**The mean nearest-neighbour distance, energy above the bulk and layer spacing of sheets that contain tellurium from calculation**

This table covers 9 sheets that contain tellurium. For each of them it gives the mean nearest-neighbour distance, energy above the bulk and layer spacing. The values come from PBE+D3(BJ) calculations run in VASP.

```
crystal          form  mean nearest-neighbour distance (Å)  energy above the bulk (J/m²)  layer spacing (Å)
Ni2TeSe      4 layers                                 2.37                          0.80              6.224
In2Te5       2 layers                                 2.83                          0.40              6.689
InSbTe3      3 layers                                 2.98                          0.49              9.815
Hf2TeSe3     2 layers                                 2.70                          0.45              6.306
HfTaTe2S2    2 layers                                 2.60                          0.57              6.425
InTeI        2 layers                                 2.90                          0.28              6.850
SnSb2Te2Se2  2 layers                                 2.93                          0.52             13.348
W4TeS7       2 layers                                 2.43                          0.58              6.329
Ni2TeS       2 layers                                 2.32                          0.85              6.010
```

InSbTe3 has the largest mean nearest-neighbour distance of the table, 2.98 Å. Ni2TeS has the smallest, 2.32 Å. Crystals with a larger layer spacing mostly have a larger mean nearest-neighbour distance as well. HfTaTe2S2 does not fit this pattern when set beside Hf2TeSe3. Its layer spacing is larger, 6.425 Å against 6.306 Å. Its mean nearest-neighbour distance is smaller, 2.60 Å against 2.70 Å.